For 17 crystals of space group P-3m1 that contain tellurium I computed the density and lattice parameter a with LDA in SIESTA, and the results are collected in the table below.

| crystal | density (g/cm³) | a (Å) |
|---|---|---|
| Ga2Pb2Te5 | 7.709 | 4.23 |
| PdMoTe4 | 8.058 | 3.79 |
| In2Te3 | 6.845 | 4.22 |
| Cd3Te2Se | 7.438 | 4.11 |
| GeSn2Te2Se | 6.477 | 4.27 |
| Sn3Te2Se | 6.503 | 4.37 |
| GaCuTeSe | 5.861 | 3.84 |
| Ti3TaTe8 | 7.493 | 3.67 |
| GeBi4Te7 | 7.903 | 4.33 |
| GeSb4Te7 | 6.701 | 4.25 |
| BTe | 5.619 | 3.56 |
| Sn2TeSe3 | 6.345 | 3.91 |
| PtSnTe4 | 8.495 | 4.10 |
| GeBi2Sb2Te7 | 7.235 | 4.31 |
| Ge2Sb2Te5 | 6.565 | 4.23 |
| Pt2TeSe3 | 9.971 | 3.83 |
| GaInTeSe | 5.599 | 4.02 |

There is no obvious connection between the density and the lattice parameter a across these crystals. Of all the entries, Pt2TeSe3 shows the highest density (9.971 g/cm³) and GaInTeSe the lowest (5.599 g/cm³).